Unnamed-code calculations at the r2SCAN level supplied the volume per atom, refractive index, static permittivity and density of the 10 crystals that contain zinc collected here.

| crystal | volume per atom (Å³) | long-wavelength refractive index | static relative permittivity | density (g/cm³) |
|---|---|---|---|---|
| Zn2TeSe (I-42d) | 25.5 | 2.7 | 10 | 5.49 |
| MgZnSeS (Cc) | 22.7 | 2.2 | 8 | 3.67 |
| Zn2Si2As3P (C2) | 20.8 | 3.3 | 12 | 4.42 |
| Zn4SeS3 (Pm) | 20.3 | 2.4 | 9 | 4.46 |
| ZnS (wurtzite) | 19.6 | 2.3 | 8 | 4.13 |
| Li2ZnSiS4 (Pmn2_1) | 19.3 | 2.1 | 7 | 2.53 |
| Zn3Be2SeS4 (R3m) | 18.1 | 2.3 | 8 | 3.86 |
| ZrZnF6 (R-3) | 14.8 | 1.5 | 7 | 3.78 |
| CaMg2ZnCd2O6 (Cm) | 14.1 | 1.9 | 8 | 4.67 |
| ZnCN2 (R-3m) | 10.6 | 2.1 | 16 | 4.13 |

A higher refractive index generally goes with a larger volume per atom here, although individual crystals may not follow it. Zn4SeS3 and MgZnSeS do not fit the pattern. The refractive index of Zn4SeS3, 2.4, is higher than that of MgZnSeS, 2.2, but its volume per atom is smaller: 20.3 Å³ versus 22.7 Å³. ZnCN2 and ZrZnF6 break the pattern as well. At 2.1, ZnCN2 has the higher refractive index of the two, compared with 1.5 for ZrZnF6, and its volume per atom is nevertheless smaller, at 10.6 Å³ against 14.8 Å³. Splitting the table helps: the 4 entries that contain selenium average 21.6 Å³ in volume per atom, the remaining ones 16.5 Å³.